Point defects in crystals that contain oxygen: gap between filled and empty levels and outward shift of the neighbours

For 13 point defects in crystals that contain oxygen, the gap between filled and empty levels and outward shift of the neighbours were calculated with VASP at the PBEsol level and are given in the table.

| crystal | crystal structure | defect | gap between filled and empty levels (eV) | mean outward shift of neighbours (Å) |
|---|---|---|---|---|
| InGaZnO4 | R3m | O vacancy (next to 1 Ga and 3 Zn), cell of 27 atoms | 0.638 | −0.111 |
| HfSi2SnO8 | I-4m2 | O vacancy (3-fold site), cell of 35 atoms | 1.962 | −0.189 |
| SnSiO4 | Cmmm | Sn vacancy, −1.5% biaxial strain in the (010) plane, cell of 23 atoms | 0.000 | 0.010 |
| TiSi2O6 | C222 | O vacancy (next to 2 Si), cell of 35 atoms | 3.670 | −0.309 |
| TiO2 | I4_1/amd | Ti vacancy, +2.4% biaxial strain in the (001) plane, cell of 23 atoms | 0.047 | −0.036 |
| LaAl2BiO6 | I-42m | Al vacancy, cell of 39 atoms | 0.000 | 0.096 |
| ScInCdO4 | R3m | Cd vacancy, cell of 27 atoms | 0.000 | 0.126 |
| AlCuO2 | P6_3/mmc | Al-on-Cu antisite, cell of 32 atoms | 0.000 | 0.028 |
| CsAlMo2O8 | P-3m1 | Al-on-Mo antisite, cell of 36 atoms | 0.624 | −0.034 |
| SiGeN2O | P2_1 | Si vacancy, cell of 29 atoms | 0.142 | 0.016 |
| ScAlO3 | R3c | Al-on-Sc antisite, cell of 40 atoms | 4.664 | −0.117 |
| LaTaO4 | P2_1/c | O vacancy (site 4 of 4), cell of 23 atoms | 0.480 | 0.026 |
| Zr3HfO8 | I-42m | Hf-on-Zr antisite (site 1 of 2), cell of 24 atoms | 4.137 | −0.015 |

There is a tendency for the outward shift of the neighbours to be smaller in crystals whose gap between filled and empty levels is larger. This does not hold for the Hf-on-Zr antisite in Zr3HfO8 and the O vacancy in InGaZnO4: the Hf-on-Zr antisite in Zr3HfO8 has the larger gap between filled and empty levels of the two, 4.137 eV compared with 0.638 eV, while its outward shift of the neighbours of −0.015 Å is larger than the −0.111 Å of the O vacancy in InGaZnO4.